This table holds distance to the site's neighbours, change in volume per atom and substitution energy for 9 point defects in crystals that contain silicon. The calculations used MACE-MPA-0 as implemented in MACE 0.3.16.

```
crystal     crystal structure                      defect  mean distance to neighbours (Å)  change in volume (%)  substitution energy (eV)
NiSi2                fluorite  In-doped, cell of 48 atoms                           2.6966                  3.65                       4.6
Ba3Si4               P4_2/mnm  Cs-doped, cell of 28 atoms                           3.5979                  3.14                       1.3
VCo2Si6                 P-3m1  In-doped, cell of 36 atoms                           2.7187                  1.75                       0.7
Al2Ga2SiO8                 Cm  Ge-doped, cell of 26 atoms                           1.9666                  1.61                       4.4
TiSi2                    Fddd  Sc-doped, cell of 36 atoms                           2.7355                  1.42                       0.8
SiGe              zinc blende  Al-doped, cell of 32 atoms                           2.4809                  0.82                       0.1
NiSi                     Pnma  Al-doped, cell of 32 atoms                           2.4862                  0.57                      −0.1
TiTaSi4                  F222  As-doped, cell of 36 atoms                           2.8783                  0.40                       0.3
SiSn                       Cm   N-doped, cell of 32 atoms                           2.2256                 −4.62                       0.0
```

A larger change in volume per atom tends to go with a higher substitution energy. Compare Cs-doped Ba3Si4 and Ge-doped Al2Ga2SiO8. Cs-doped Ba3Si4 has a larger change in volume per atom (3.14 %, against 1.61 % for Ge-doped Al2Ga2SiO8), but a lower substitution energy (1.3 eV, against 4.4 eV). In-doped NiSi2 has the highest substitution energy, at 4.6 eV. Al-doped NiSi has the lowest substitution energy, at −0.1 eV.